## Table of maximum gap near the Fermi level and substitution energy for point defects in crystals that contain molybdenum

For 12 point defects in crystals that contain molybdenum, the maximum gap near the Fermi level and substitution energy were calculated with rVV10 using VASP, and the results are given below.

```
crystal     crystal structure                                                            defect  max. gap near the Fermi level (eV)  substitution energy (eV)
WMoO6                      Pm  F-doped, +3% biaxial strain in the (001) plane, cell of 32 atoms                                 1.3                    -0.936
WMo3S8                  P-6m2                                        Se-doped, cell of 36 atoms                                 0.8                     0.682
W3MoTeSe7                  Cm                                        Ta-doped, cell of 24 atoms                                 0.8                    -0.605
W2Mo2TeS7                  Cm                                         P-doped, cell of 24 atoms                                 0.6                     1.717
WMoSe3S                Pmn2_1                                         V-doped, cell of 24 atoms                                 0.6                     0.035
WMoS4                   P-6m2                                         I-doped, cell of 24 atoms                                 0.6                     2.327
WMoTe4                  P-6m2                                        Bi-doped, cell of 24 atoms                                 0.5                     1.468
WMo3Te8                  Pmm2                                         I-doped, cell of 24 atoms                                 0.5                     0.532
WMo3Te6Se2               Imm2                                        As-doped, cell of 24 atoms                                 0.4                     1.139
WMo3Te4Se4               P3m1                                         S-doped, cell of 36 atoms                                 0.4                    -1.237
Mo2Te3Se                 P3m1                                        Bi-doped, cell of 36 atoms                                 0.3                     1.257
WMoTe3S                  P3m1                                         V-doped, cell of 24 atoms                                 0.3                     0.088
```

The substitution energy ranges from -1.237 eV for S-doped WMo3Te4Se4 to 2.327 eV for I-doped WMoS4. In this table, the maximum gap near the Fermi level does not follow the substitution energy in any clear way.